Crystals of the CdI2 type: c-axis Drude plasma energy and maximum zone-centre phonon frequency without LO shift

With r2SCAN in the unnamed code, we calculate the c-axis Drude plasma energy and maximum zone-centre phonon frequency without LO shift of 14 crystals of the CdI2 type and list them below.

| crystal | c-axis Drude plasma energy (eV) | max. phonon at Γ, no LO shift (cm⁻¹) |
|---|---|---|
| Ti2N | 4.293 | 571 |
| V2C | 2.881 | 684 |
| SrSi2 | 2.427 | 416 |
| Zr2N | 4.020 | 489 |
| PdTe2 | 4.963 | 179 |
| Ag2F | 2.272 | 261 |
| NbRe2 | 8.233 | 240 |
| Cu2Rh | 6.345 | 248 |
| BaSi2 | 2.956 | 402 |
| V2B | 3.281 | 657 |
| Hf2N | 4.445 | 501 |
| Cu2Ru | 5.519 | 241 |
| NbMo2 | 8.072 | 236 |
| Cu2Ir | 6.132 | 252 |

The c-axis Drude plasma energy and the maximum zone-centre phonon frequency without LO shift mostly move in opposite directions in this table. Compare Ti2N and Ag2F. The c-axis Drude plasma energy of Ti2N is higher, 4.293 eV against 2.272 eV, but its maximum zone-centre phonon frequency without LO shift is higher: 571 cm⁻¹ against 261 cm⁻¹. NbRe2 has the highest c-axis Drude plasma energy in the table, 8.233 eV, and Ag2F has the lowest c-axis Drude plasma energy, 2.272 eV.